BEEF-vdW calculations in VASP gave the minimum optical phonon frequency and maximum zone-centre phonon frequency without LO shift listed here for 7 crystals of space group R-3m.

| crystal | min. optical phonon at Γ (cm⁻¹) | max. phonon at Γ, no LO shift (cm⁻¹) |
|---|---|---|
| ScAuO2 | 105.8 | 618 |
| CaZrN2 | 102.5 | 591 |
| Bi | 81.9 | 106 |
| ScAuTe2 | 42.8 | 230 |
| ZrPbN2 | −102.0 | 528 |
| BaZrN2 | −121.5 | 549 |
| MgSn3C4N8 | −126.2 | 1943 |

At the top of the range in minimum optical phonon frequency stood ScAuO2 with 105.8 cm⁻¹, and at the bottom MgSn3C4N8 with −126.2 cm⁻¹. No clear relation between maximum zone-centre phonon frequency without LO shift and minimum optical phonon frequency was found in this table. Crystals that contain nitrogen, 4 in all, averaged −61.8 cm⁻¹ in minimum optical phonon frequency, against 76.8 cm⁻¹ for the remaining ones. Where the table showed a negative phonon frequency, that frequency was in fact imaginary, and the structure was not stable in this form.